## Mean nearest-neighbour distance, basal-plane Drude plasma energy and product of resistivity and mean free path of crystals that contain rhodium

Here you find calculated mean nearest-neighbour distance, basal-plane Drude plasma energy and product of resistivity and mean free path for 8 crystals that contain rhodium. The method is r2SCAN+rVV10, and the program is the unnamed code.

| crystal | structure | mean nearest-neighbour distance (Å) | basal-plane Drude plasma energy (eV) | resistivity × mean free path (×10⁻¹⁶ Ω m²) |
|---|---|---|---|---|
| RhW | P4/mmm | 2.7284 | 7.5 | 7.8 |
| AlCuRh2 | P4/mmm | 2.5530 | 4.7 | 8.0 |
| Al3Ni2Rh | P-3m1 | 2.4998 | 6.2 | 8.0 |
| NbAlRh2 | P4/mmm | 2.6164 | 6.3 | 8.4 |
| AuRhSn2 | P-3m1 | 2.7015 | 7.7 | 10.2 |
| AlRh2Mo | P4/mmm | 2.5974 | 5.4 | 13.5 |
| AlRh2W | P4/mmm | 2.6007 | 5.4 | 13.9 |
| Al3NiRhRu | P4mm | 2.5254 | 4.7 | 16.6 |

- The mean nearest-neighbour distance spans from 2.4998 Å for Al3Ni2Rh to 2.7284 Å for RhW.
- Crystals with a larger mean nearest-neighbour distance tend to have a higher basal-plane Drude plasma energy as well.
- The trend is not strict. For AlCuRh2 the mean nearest-neighbour distance is 2.5530 Å, for Al3Ni2Rh it is 2.4998 Å. So AlCuRh2 has the larger mean nearest-neighbour distance. But the basal-plane Drude plasma energy of AlCuRh2 (4.7 eV) is lower than that of Al3Ni2Rh (6.2 eV).